For 11 sheets that contain zirconium, I calculated the ionisation energy, layer spacing and mean nearest-neighbour distance with PBE+D3(BJ), using GPAW 26.7.0. The values are collected below.

```
crystal                       form  ionisation energy (eV)  layer spacing (Å)  mean nearest-neighbour distance (Å)
ZrBrN       turned 180°, Br over N                    6.17              9.755                               2.3861
ZrTiN2Cl2                 2 layers                    6.63              9.120                               2.2299
ZrCl2                     3 layers                    3.95              6.449                               2.5903
Zr2HfSnSe8                2 layers                    5.64              6.108                               2.6726
ZrSe2                     4 layers                    5.47              6.039                               2.6835
ZrHf2Se3S3                2 layers                    5.75              5.952                               2.5843
Zr3Se2S4                  2 layers                    6.03              5.888                               2.5820
ZrHf4S10                  2 layers                    6.33              5.782                               2.5439
ZrSnS4                    4 layers                    6.46              5.766                               2.5537
ZrS2                      5 layers                    6.26              5.723                               2.5549
ZrHfTiS6                  2 layers                    6.16              5.692                               2.4639
```

On the whole, the mean nearest-neighbour distance runs against the ionisation energy: where the ionisation energy is higher, the mean nearest-neighbour distance is usually smaller. One departure from the trend: ZrSnS4 has a higher ionisation energy than ZrBrN (6.46 eV versus 6.17 eV), while its mean nearest-neighbour distance is larger (2.5537 Å versus 2.3861 Å). ZrS2 and ZrHfTiS6 do not follow the tendency either. For ZrS2 the ionisation energy is higher (6.26 eV, as opposed to 6.16 eV for ZrHfTiS6), whereas its mean nearest-neighbour distance is larger, 2.5549 Å compared with 2.4639 Å. ZrCl2 shows the lowest ionisation energy (3.95 eV), and ZrTiN2Cl2 the highest (6.63 eV).